Band gaps, computed for crystals of space group P-4m2 that contain tellurium

GPAW calculations with PBEsol supplied the band gaps of the 10 crystals of space group P-4m2 that contain tellurium tabulated below. All structures were first relaxed with PBE. The mean atomic mass is not a calculated result. It follows from the chemical formula.

| crystal | mean atomic mass (u) | band gap (eV) |
|---|---|---|
| Hg2TeS | 140 | 0.0 |
| MgZn2HgTe4 | 108 | 0.6 |
| Mg2TeS | 52 | 1.6 |
| LaScCo2Te2 | 93 | 0.6 |
| Zn2TeS | 73 | 0.8 |
| HgCdTe2 | 142 | 0.0 |
| ZnCdTe2 | 108 | 0.7 |
| MgCdTe2 | 98 | 1.2 |
| MgZnTe2 | 86 | 1.4 |
| Be2TeS | 44 | 1.5 |

A mean band gap of 0.2 eV holds for the 3 crystals that contain mercury. For the remaining crystals it is 1.1 eV. In most cases, a crystal whose band gap is larger has a lower mean atomic mass. ZnCdTe2 runs against this tendency: its band gap of 0.7 eV is larger than that of LaScCo2Te2 (0.6 eV), yet its mean atomic mass, 108 u, is higher than the 93 u of LaScCo2Te2. Band gaps calculated with PBEsol are usually smaller than measured ones.